### Crystals of space group P4/mmm that contain nitrogen: density of states near the Fermi level and net spin moment per atom

Below are 8 crystals of space group P4/mmm that contain nitrogen. For each one the table gives the density of states near the Fermi level and net spin moment per atom, as calculated with PBEsol in FLEUR.

| crystal | DOS within 0.2 eV of the Fermi level (states/eV per atom) | net moment per atom (μB) |
|---|---|---|
| HfCrN2 | 0.33 | 0.7 |
| ZrCrN2 | 0.35 | 0.7 |
| TiCrN2 | 0.40 | 0.6 |
| CrWN2 | 0.64 | 0.5 |
| CrMoN2 | 0.73 | 0.5 |
| HfRuN2 | 0.78 | 0.1 |
| ZrRuN2 | 0.80 | 0.1 |
| LaVN2 | 1.02 | 0.4 |

In most cases, the crystals with a larger net spin moment per atom show a lower density of states near the Fermi level. Exceptions exist. For LaVN2, the net spin moment per atom is 0.4 μB and the density of states near the Fermi level 1.02 states/eV per atom, for HfRuN2 they are 0.1 μB and 0.78 states/eV per atom, so the net spin moment per atom of LaVN2 is larger while its density of states near the Fermi level is higher.